**Table of density and lattice parameter a: crystals of the CdI2 type**

We calculated the density and lattice parameter a of 8 crystals of the CdI2 type with SevenNet-0, using SevenNet 0.13.0. The results are collected in the table. The mean atomic mass is given by the formula of each crystal and was not computed.

| crystal | density (g/cm³) | a (Å) | mean atomic mass (u) |
|---|---|---|---|
| Li2F | 1.409 | 2.93 | 11.0 |
| CaSi2 | 2.452 | 3.88 | 32.1 |
| Sc2C | 3.138 | 3.32 | 34.0 |
| Al2Co | 4.571 | 2.83 | 37.6 |
| Ti2Se | 5.373 | 3.32 | 58.2 |
| Ga2Cu | 7.254 | 3.00 | 67.7 |
| Ag2F | 8.331 | 3.05 | 78.2 |
| Ta2C | 14.753 | 3.13 | 124.6 |

Of the crystals in the table, CaSi2 has the largest lattice parameter a (3.88 Å) and Al2Co the smallest (2.83 Å). For this set of crystals, the lattice parameter a and the mean atomic mass appear to vary independently of each other.